Values: volume per atom and density of 8 crystals that contain oxygen, obtained from PBEsol+D3 calculations run in GPAW. The column of mean atomic mass is taken from the formula alone.

```
crystal                    volume per atom (Å³)  density (g/cm³)  mean atomic mass (u)
SiO2 (rutile)                              7.89              4.2                  20.0
NiO (rock salt)                            8.79              7.1                  37.3
MgO2 (R-3m)                                9.93              3.1                  18.8
SrFeO3 (cubic perovskite)                 10.80              5.9                  38.3
CuO (P4/nmm)                              11.04              6.0                  39.8
Ti2O (CdI2 type)                          11.68              5.3                  37.2
SrNbO3 (cubic perovskite)                 12.81              5.9                  45.7
PbZrO3 (cubic perovskite)                 14.03              8.2                  69.3
```

At the extremes of density stand PbZrO3 with 8.2 g/cm³ and MgO2 with 3.1 g/cm³. The density mostly rises with the mean atomic mass: a higher mean atomic mass tends to come with a higher density.

Compare SrNbO3 and NiO: the mean atomic mass is 45.7 u against 37.3 u, so higher for SrNbO3, but the density of SrNbO3, 5.9 g/cm³, is lower than the 7.1 g/cm³ of NiO. SrNbO3 is less dense than NiO although its atoms are heavier, because they take up more room: 12.81 Å³ per atom against 8.79 Å³.